VASP calculations with PBE+D3(BJ) give the outward shift of the neighbours, defect formation energy and maximum shift of a host atom listed here for 12 point defects in crystals that contain zirconium.

```json
[
  {"crystal": "ZrSnTe2S2", "crystal structure": "P3m1", "defect": "Sn-on-Te antisite (next to 3 Sn), cell of 24 atoms", "mean outward shift of neighbours (Å)": 0.056, "defect formation energy (eV)": 0.0, "max. shift of a host atom (Å)": 0.53},
  {"crystal": "ZrSnSe4", "crystal structure": "P2/m", "defect": "Se vacancy (next to 1 Sn and 2 Zr), cell of 23 atoms", "mean outward shift of neighbours (Å)": 0.367, "defect formation energy (eV)": 1.3, "max. shift of a host atom (Å)": 0.39},
  {"crystal": "ZrHf2TiS8", "crystal structure": "P2/m", "defect": "S vacancy (next to 2 Hf and 1 Ti), cell of 23 atoms", "mean outward shift of neighbours (Å)": 0.101, "defect formation energy (eV)": 3.7, "max. shift of a host atom (Å)": 0.15},
  {"crystal": "ZrTiBr3Cl3", "crystal structure": "P31m", "defect": "Cl vacancy, cell of 23 atoms", "mean outward shift of neighbours (Å)": 0.226, "defect formation energy (eV)": 3.8, "max. shift of a host atom (Å)": 0.25},
  {"crystal": "Zr2Hf3S10", "crystal structure": "P-3m1", "defect": "S vacancy (site 2 of 5), cell of 44 atoms", "mean outward shift of neighbours (Å)": 0.314, "defect formation energy (eV)": 3.6, "max. shift of a host atom (Å)": 0.33},
  {"crystal": "ZrHfSe2S2", "crystal structure": "P-3m1", "defect": "Zr-on-Hf antisite, cell of 24 atoms", "mean outward shift of neighbours (Å)": 0.018, "defect formation energy (eV)": 0.0, "max. shift of a host atom (Å)": 0.02},
  {"crystal": "ZrHfTi2S8", "crystal structure": "P2/m", "defect": "Hf-on-Ti antisite (site 1 of 2), cell of 24 atoms", "mean outward shift of neighbours (Å)": 0.075, "defect formation energy (eV)": -0.9, "max. shift of a host atom (Å)": 0.08},
  {"crystal": "ZrSnS4", "crystal structure": "P2/m", "defect": "Sn vacancy, cell of 23 atoms", "mean outward shift of neighbours (Å)": -0.065, "defect formation energy (eV)": 3.4, "max. shift of a host atom (Å)": 0.87},
  {"crystal": "ZrBrN", "crystal structure": "Pmmn", "defect": "Br vacancy, cell of 23 atoms", "mean outward shift of neighbours (Å)": 0.064, "defect formation energy (eV)": 4.0, "max. shift of a host atom (Å)": 0.11},
  {"crystal": "ZrHf3S8", "crystal structure": "C2/m", "defect": "S vacancy (site 3 of 4), cell of 23 atoms", "mean outward shift of neighbours (Å)": 0.059, "defect formation energy (eV)": 4.3, "max. shift of a host atom (Å)": 0.06},
  {"crystal": "ZrSe2", "crystal structure": "CdI2 type", "defect": "Se vacancy, cell of 26 atoms", "mean outward shift of neighbours (Å)": 0.306, "defect formation energy (eV)": 1.0, "max. shift of a host atom (Å)": 0.31},
  {"crystal": "ZrHfSe4", "crystal structure": "P-3m1", "defect": "Zr vacancy, cell of 35 atoms", "mean outward shift of neighbours (Å)": -0.127, "defect formation energy (eV)": 7.4, "max. shift of a host atom (Å)": 0.14}
]
```

No clear trend links the defect formation energy to the maximum shift of a host atom in these crystals. The Zr vacancy in ZrHfSe4 has the highest defect formation energy in the table, 7.4 eV, and the Hf-on-Ti antisite in ZrHfTi2S8 the lowest, -0.9 eV. The defects are neutral. Their energies refer to atoms exchanged with the pure elements.